### Crystals of space group P4/mmm that contain nitrogen compared by Fermi velocity, lattice parameter c, mean nearest-neighbour distance and density

The table lists the Fermi velocity, lattice parameter c, mean nearest-neighbour distance and density of 7 crystals of space group P4/mmm that contain nitrogen. All values were calculated with PBE in SIESTA 5.4.2.

```
crystal  mean Fermi velocity (×10⁵ m/s)  c (Å)  mean nearest-neighbour distance (Å)  density (g/cm³)
HfNbCN                            8.071   4.50                                 2.25            10.59
TaRuCN                            3.889   4.47                                 2.18            12.10
TaNbCN                            8.153   4.46                                 2.22            11.29
NbMoCN                            5.949   4.46                                 2.19             8.33
TiMoN2                            5.176   4.32                                 2.15             7.17
TaVN2                             4.738   4.29                                 2.15            10.83
FeNiN                             2.654   3.75                                 1.91             7.25
```

Where the Fermi velocity is higher, the mean nearest-neighbour distance is mostly larger too. Compare TiMoN2 with TaRuCN. The Fermi velocity of TiMoN2 is higher, at 5.176 ×10⁵ m/s versus 3.889 ×10⁵ m/s. Its mean nearest-neighbour distance, at 2.15 Å versus 2.18 Å, is smaller all the same. The mean Fermi velocity is 7.391 ×10⁵ m/s for the 3 crystals that contain niobium. It is 4.114 ×10⁵ m/s for the remaining ones. With PBE, calculated volumes are usually a little above measured ones. This makes the densities a little too low.